Computed defect formation energy, maximum shift of a host atom, outward shift of the neighbours and maximum gap near the Fermi level for point defects in crystals that contain sulfur

We calculate the defect formation energy, maximum shift of a host atom, outward shift of the neighbours and maximum gap near the Fermi level of 14 point defects in crystals that contain sulfur with r2SCAN, using VASP 6.6.1, and collect the values in the table below.

```
crystal     crystal structure                                                             defect  defect formation energy (eV)  max. shift of a host atom (Å)  mean outward shift of neighbours (Å)  max. gap near the Fermi level (eV)
PtSn3SeS7                 R3m                          S vacancy (site 3 of 3), cell of 23 atoms                         1.978                          0.613                                  0.06                                0.54
HfSnS4                   Imma                S vacancy (next to 1 Hf and 2 Sn), cell of 23 atoms                         1.561                          0.445                                  0.14                                0.51
Mg2SeS                     Cm                         Se vacancy (site 2 of 3), cell of 35 atoms                         4.444                          0.345                                 -0.28                                2.26
CsGaS2                   C2/c                                        S vacancy, cell of 31 atoms                         2.677                          0.290                                 -0.18                                2.71
AlGaAg2S4                 I-4                                       Ga vacancy, cell of 31 atoms                         5.008                          0.267                                 -0.01                                1.84
KNiPS4               P4_2/mnm                         Ni vacancy (site 2 of 2), cell of 27 atoms                         2.332                          0.230                                  0.23                                0.70
Pb3SeS2                 P-3m1                Pb vacancy (next to 3 S and 3 Se), cell of 23 atoms                         2.593                          0.166                                  0.13                                0.73
Sn4Se5S3                   Cm          S-on-Sn antisite (next to 1 S and 5 Se), cell of 24 atoms                         2.776                          0.164                                 -0.05                                0.78
MgPb2Se2S               P-3m1                                Pb-on-Mg antisite, cell of 24 atoms                         1.728                          0.162                                  0.16                                0.51
BiSbS3                      –  Sb-on-S antisite (next to 1 Bi and 2 Sb), sheet, cell of 20 atoms                         1.411                          0.135                                 -0.02                                0.87
HfTiS4                     Pc                                Ti-on-Hf antisite, cell of 24 atoms                         1.135                          0.098                                 -0.06                                0.56
Zn2SeS                  P-4m2                                 Se-on-S antisite, cell of 32 atoms                         0.265                          0.088                                  0.09                                2.18
MgZn3Se2S2               P3m1                                Zn-on-Mg antisite, cell of 32 atoms                         1.367                          0.073                                 -0.07                                2.07
KPt2S3                   R-3m                                        K vacancy, cell of 23 atoms                         3.277                          0.064                                 -0.01                                1.37
```

The outward shift of the neighbours ranges from -0.28 Å for the Se vacancy in Mg2SeS to 0.23 Å for the Ni vacancy in KNiPS4. A larger maximum gap near the Fermi level tends to go with a smaller outward shift of the neighbours in this table. The Se-on-S antisite in Zn2SeS departs from this tendency: its maximum gap near the Fermi level is larger than that of the Ti-on-Hf antisite in HfTiS4 (2.18 eV against 0.56 eV), yet its outward shift of the neighbours is larger (0.09 Å against -0.06 Å).